The electron affinity and band gap of films that contain sulfur

Listed here are 10 films that contain sulfur with their electron affinity and band gap, all calculated with PBEsol using VASP. Before these calculations, the crystal structures were relaxed with PBE.

| crystal | crystal structure | film | electron affinity (eV) | band gap (eV) |
|---|---|---|---|---|
| Rh2S3(0001) | R-3c | 10.6 Å | 4.9 | 0.349 |
| Na2S(010) | Pnma | 6.5 Å | 2.3 | 1.801 |
| Sn4PbTe2S3(11-20) | R3m | 8.6 Å | 3.7 | 0.912 |
| KYS2(11-20) | R-3m | 8.1 Å | 2.3 | 2.478 |
| TiCu4S4(001) | I-42m | 21.4 Å | 4.7 | 0.940 |
| CdS(10-10) | P6_3mc | 3.6 Å | 4.0 | 1.803 |
| GeSnTeS(010) | Cm | 6.3 Å | 4.2 | 0.509 |
| Sn2SeS(100) | Pmn2_1 | 4.1 Å | 4.1 | 0.837 |
| Pb3Te2S(10-10) | P-3m1 | 15.6 Å | 4.1 | 0.517 |
| Cd3TeSeS(100) | Imm2 | 6.6 Å | 4.2 | 1.172 |

On the whole, a larger electron affinity goes with a smaller band gap. The tendency does not hold for TiCu4S4(001) and Pb3Te2S(10-10). Here the crystal with the larger electron affinity, TiCu4S4(001) (4.7 eV against 4.1 eV), has the larger band gap (0.940 eV against 0.517 eV). Another exception is found for Cd3TeSeS(100) and Sn4PbTe2S3(11-20). Of the two, Cd3TeSeS(100) has the larger electron affinity, at 4.2 eV against 3.7 eV, but its band gap (1.172 eV) is larger than that of Sn4PbTe2S3(11-20) (0.912 eV).